For 11 crystals that contain sulfur, I calculated the minimum direct gaps with LDA in FLEUR MaX-R8.1, and the results are in the table below. Relaxation of the structures was done earlier, with rev-vdW-DF2. The average atomic mass column needs no calculation beyond the formula itself.

\begin{tabular}{lrrr}
\hline
crystal & structure & minimum direct gap (eV) & mean atomic mass (u) \\
\hline
Pb4Se3S & Pmm2 & 0.228 & 137.22 \\
SnS & P4/nmm & 0.437 & 75.38 \\
GeSb2Te2S2 & R3m & 0.545 & 90.78 \\
SnS & Cmcm & 0.565 & 75.38 \\
PbS & P6\_3mc & 0.570 & 119.63 \\
Sn2SeS & Pmc2\_1 & 0.765 & 87.11 \\
GeS & Cmcm & 0.841 & 52.34 \\
PbS & Cmcm & 0.947 & 119.63 \\
AgBiSCl2 & Cmcm & 0.956 & 83.96 \\
MgSnS2 & P4mm & 1.119 & 51.78 \\
WTeS & P-3m1 & 1.472 & 114.50 \\
\hline
\end{tabular}

No clear link shows up between the mean atomic mass and the minimum direct gap in this set. In terms of minimum direct gap, the range runs from 0.228 eV for Pb4Se3S up to 1.472 eV for WTeS.